Results for crystals that contain oxygen: density, minimum direct gap and mean nearest-neighbour distance

For 18 crystals that contain oxygen, density, minimum direct gap and mean nearest-neighbour distance were calculated with r2SCAN+D4 using VASP. The results are given below. Mean atomic masses are derived from the formulas, not from the calculations.

```
crystal        structure  density (g/cm³)  minimum direct gap (eV)  mean atomic mass (u)  mean nearest-neighbour distance (Å)
Tl2O                R-3m           10.185                    0.933                141.59                                 2.54
BiBrO             P4/nmm            7.988                    2.782                101.63                                 2.61
GaAgO2              R-3m            7.312                    2.343                 52.40                                 2.02
AgBO2              I-42d            6.816                    2.070                 37.67                                 1.72
Zn2GaIn3O8          R-3m            6.604                    2.097                 48.07                                 2.04
LaAlO3              Imma            6.583                    4.317                 42.78                                 2.01
TeO3                R-3c            6.432                    2.048                 43.90                                 1.91
CdO             P4_2/mnm            6.264                    0.170                 64.20                                 2.17
InHO2             Pmn2_1            6.157                    2.601                 36.96                                 1.43
BaO            rock salt            6.027                    2.347                 76.66                                 2.76
Sb2O3              Fd-3m            5.684                    3.668                 58.30                                 1.99
LaClO             P4/nmm            5.436                    4.580                 63.45                                 2.64
MgZnO2              R-3m            5.359                    3.764                 30.42                                 2.10
CdH2O2              P3m1            4.726                    2.385                 29.28                                 1.22
AlSbO4               I-4            3.212                    3.947                 35.46                                 1.77
BPO4                 I-4            2.823                    8.574                 17.63                                 1.47
K2O         antifluorite            2.442                    2.801                 31.40                                 2.75
NaHO                Pbcm            2.382                    4.418                 13.33                                 1.42
```

The largest mean nearest-neighbour distance in the table belongs to BaO (2.76 Å), the smallest to CdH2O2 (1.22 Å). Where the mean nearest-neighbour distance is larger, the mean atomic mass is usually higher too. The tendency does not hold for K2O compared with Sb2O3. With mean nearest-neighbour distance values of 2.75 Å and 1.99 Å, their mean atomic masses are 31.40 u and 58.30 u, so the mean atomic mass of K2O is lower.